## Calculated substitution energy and maximum gap near the Fermi level of scandium-doped crystals that contain oxygen

The following table gives substitution energy and maximum gap near the Fermi level for 13 scandium-doped crystals that contain oxygen. The values were obtained from r2SCAN calculations performed with VASP 6.6.1.

| crystal | crystal structure | defect | substitution energy (eV) | max. gap near the Fermi level (eV) |
|---|---|---|---|---|
| ZrO2 | P4_2/nmc | Sc-doped, cell of 24 atoms | 3.06 | 4.38 |
| ZrHfO4 | Pmn2_1 | Sc-doped, cell of 24 atoms | 2.75 | 4.29 |
| La2Ti2O7 | Cmc2_1 | Sc-doped, cell of 44 atoms | 2.16 | 3.32 |
| Sr2Ti3O8 | C2/m | Sc-doped, cell of 26 atoms | 1.88 | 3.14 |
| SrWO4 | I4_1/a | Sc-doped, cell of 24 atoms | 1.80 | 3.43 |
| LiLa2FeO6 | R-3 | Sc-doped, cell of 40 atoms | 1.57 | 1.20 |
| TiGeO4 | P-42_1m | Sc-doped, cell of 24 atoms | 1.49 | 2.17 |
| ZrSO | P4/nmm | Sc-doped, cell of 24 atoms | 1.20 | 1.38 |
| CaH2CClO3 | C2/m | Sc-doped, cell of 32 atoms | 0.89 | 3.16 |
| La2O3 | Ia-3 | Sc-doped, cell of 40 atoms | 0.46 | 3.72 |
| Y2Si2O7 | C2/m | Sc-doped, cell of 33 atoms | 0.46 | 5.45 |
| AlAgO2 | R-3m | Sc-doped, cell of 28 atoms | -0.62 | 1.97 |
| LuAl2BiO6 | R3 | Sc-doped, cell of 40 atoms | -6.08 | 3.88 |

The maximum gap near the Fermi level and the substitution energy of these crystals do not appear to be related in any systematic way. The largest maximum gap near the Fermi level in the table belongs to Sc-doped Y2Si2O7 (5.45 eV). The smallest belongs to Sc-doped LiLa2FeO6 (1.20 eV).

Defect energies are stated for neutral defects, with atoms exchanged with the pure elements.